# Defect formation energy, density of states near the Fermi level, outward shift of the neighbours and maximum shift of a host atom computed for a set of point defects in crystals that contain ruthenium

Calculations with PBEsol in the unnamed code gave the defect formation energy, density of states near the Fermi level, outward shift of the neighbours and maximum shift of a host atom of the 14 point defects in crystals that contain ruthenium listed here.

| crystal | crystal structure | defect | defect formation energy (eV) | DOS within 0.4 eV of the Fermi level (states/eV per atom) | mean outward shift of neighbours (Å) | max. shift of a host atom (Å) |
|---|---|---|---|---|---|---|
| CoRuMo2 | P4/mmm | Ru-on-Co antisite, cell of 32 atoms | 0.065 | 0.9 | 0.033 | 0.035 |
| TiVRuC | P-3m1 | Ti vacancy, cell of 31 atoms | 5.173 | 0.7 | 0.022 | 0.116 |
| RuMo | WC type | Mo-on-Ru antisite, +1.2% biaxial strain in the (0001) plane, cell of 36 atoms | 0.872 | 1.0 | 0.019 | 0.022 |
| Ru | hcp | Ru vacancy, cell of 35 atoms | 3.066 | 0.8 | −0.003 | 0.024 |
| RuMo2N3 | Cmc2_1 | N vacancy (next to 5 Mo and 1 Ru), cell of 35 atoms | 1.496 | 0.5 | −0.011 | 0.098 |
| NiRuSi | Pm | Si vacancy (site 2 of 4), cell of 23 atoms | 2.976 | 0.8 | −0.032 | 0.152 |
| Al3CoRhRu | Amm2 | Al vacancy (next to 2 Co, 4 Rh and 2 Ru), cell of 23 atoms | 4.220 | 0.6 | −0.035 | 0.045 |
| CoRuSi2 | P2_1 | Co vacancy, cell of 31 atoms | 1.232 | 0.5 | −0.037 | 0.146 |
| PtRu3 | Imm2 | Pt vacancy, cell of 35 atoms | 2.512 | 1.1 | −0.052 | 0.090 |
| Sr2NbRuO6 | I4/m | O vacancy (4-fold site), cell of 29 atoms | 4.756 | 0.3 | −0.079 | 0.194 |
| V15Ru | Pm-3m | V vacancy (site 4 of 4), cell of 31 atoms | 2.728 | 1.4 | −0.111 | 0.143 |
| ThRu2 | I4_1/amd | Ru-on-Th antisite, +1% biaxial strain in the (001) plane, cell of 24 atoms | 3.010 | 1.2 | −0.114 | 0.218 |
| Ga4Ru3 | C2/m | Ru vacancy (10-fold site), cell of 34 atoms | 0.782 | 0.7 | −0.121 | 0.782 |
| ThRu2B2 | Fddd | B vacancy, cell of 29 atoms | 2.309 | 0.4 | −0.184 | 0.332 |

Of all entries, the defect formation energy of the Ti vacancy in TiVRuC was highest (5.173 eV), and that of the Ru-on-Co antisite in CoRuMo2 was lowest (0.065 eV). Comparing defect formation energy with density of states near the Fermi level for these crystals gave no clear tendency in either direction. Of the entries, 3 contain molybdenum. Their mean defect formation energy was 0.811 eV, compared with 2.979 eV for the others. Each defect was neutral, and its energy was calculated for atoms exchanged with the pure elements.